Minimum optical phonon frequency and volume per atom of crystals of space group Cm

Listed here are 11 crystals of space group Cm with their minimum optical phonon frequency and volume per atom. The values come from calculations with Stillinger-Weber, run in LAMMPS 22 Jul 2025.

```
crystal      min. optical phonon at Γ (cm⁻¹)  volume per atom (Å³)
Zn4TeS3                                   83                 22.20
Zn4TeSeS2                                 80                 22.87
Zn2Cd3HgS6                                67                 23.10
Zn2Cd3Se3S2                               67                 24.48
Zn5Te4Se                                  67                 27.19
ZnCdHg4S6                                 61                 24.14
Zn2Cd3HgSe6                               56                 26.02
ZnHg3S4                                   55                 23.73
ZnHg3Se2S2                                53                 25.23
Zn2Cd3HgTe6                               45                 31.96
Cd3Hg2Te3S2                               42                 30.01
```

A higher minimum optical phonon frequency goes, on the whole, with a smaller volume per atom. Zn5Te4Se runs against this tendency: its minimum optical phonon frequency of 67 cm⁻¹ is higher than that of ZnHg3S4 (55 cm⁻¹), yet its volume per atom, 27.19 Å³, is larger than the 23.73 Å³ of ZnHg3S4. The 7 crystals that contain mercury have a mean minimum optical phonon frequency of 54 cm⁻¹. The others average 74 cm⁻¹.